## Results for crystals of space group R3m: formation energy, density and volume per atom

Calculations with PET-MAD-S 1.6 in UPET were carried out for 9 crystals of space group R3m, and the resulting formation energy, density and volume per atom are collected below. The mean atomic mass is not a result of the calculations but follows from the formula.

```
crystal      formation energy (eV/atom)  density (g/cm³)  mean atomic mass (u)  volume per atom (Å³)
TiTaAlC                         -0.7163            7.921                 66.95                 14.04
Ga2SbAs                         -0.3108            5.399                 84.03                 25.84
GaIn3SbP3                       -0.3008            4.951                 78.61                 26.37
In2SbP                          -0.2447            5.272                 95.59                 30.11
AlGa2In2Sb5                     -0.2230            5.303                100.49                 31.47
NbSi3C4                         -0.1608            4.152                 28.15                 11.26
Ga2Sb3AsP4                       0.0268            4.081                 70.35                 28.62
SiSn3                            0.1256            5.088                 96.05                 31.35
GaB4Sb2N3                        0.3619            5.466                 39.85                 12.11
```

The mean atomic mass and the volume per atom tend to rise together, with a higher mean atomic mass usually accompanied by a larger volume per atom. The tendency does not hold for Ga2SbAs compared with Ga2Sb3AsP4. With mean atomic mass values of 84.03 u and 70.35 u, their volumes per atom are 25.84 Å³ and 28.62 Å³, so the volume per atom of Ga2SbAs is smaller.

If the table is divided, the 3 crystals that contain indium give a mean volume per atom of 29.32 Å³, and the others give 20.54 Å³. For AlGa2In2Sb5, a volume per atom of 31.47 Å³ is obtained, the largest in the table. The smallest, 11.26 Å³, is obtained for NbSi3C4.